# Calculated change in volume per atom and distance to the site's neighbours of bismuth-doped crystals that contain silicon

The table below lists the change in volume per atom and distance to the site's neighbours of 7 bismuth-doped crystals that contain silicon, calculated with PBEsol in Quantum ESPRESSO.

```
crystal     crystal structure                      defect  change in volume (%)  mean distance to neighbours (Å)
SiGeSn2                   R3m  Bi-doped, cell of 28 atoms                  1.64                            2.746
MoSi2                  P6_222  Bi-doped, cell of 27 atoms                  4.20                            2.756
Ta6Ni16Si7              Fm-3m  Bi-doped, cell of 29 atoms                  4.08                            2.430
Si2Ge3SnN8               Imm2  Bi-doped, cell of 28 atoms                  6.72                            2.246
SrSi2                  P4_332  Bi-doped, cell of 24 atoms                  4.43                            2.752
Si3Sn3N8                   Pm  Bi-doped, cell of 28 atoms                  5.60                            2.200
Si3GeO8                  Immm  Bi-doped, cell of 36 atoms                  7.28                            2.100
```

In general, a larger distance to the site's neighbours goes with a smaller change in volume per atom, although the trend is not strict. The trend does not hold for Bi-doped MoSi2 and Bi-doped SiGeSn2. Although the distance to the site's neighbours of Bi-doped MoSi2 is larger, at 2.756 Å compared with 2.746 Å, its change in volume per atom is larger: 4.20 % against 1.64 %. Likewise, Bi-doped SrSi2 has a larger distance to the site's neighbours than Bi-doped Ta6Ni16Si7 (2.752 Å versus 2.430 Å), while its change in volume per atom is larger, at 4.43 % against 4.08 %. With 2.756 Å, the distance to the site's neighbours of Bi-doped MoSi2 is the largest in the table. That of Bi-doped Si3GeO8, 2.100 Å, is the smallest. Bi-doped SiGeSn2 and Bi-doped SrSi2 have nearly the same distance to the site's neighbours, 2.746 Å and 2.752 Å, but clearly different values of change in volume per atom, 1.64 % and 4.43 %.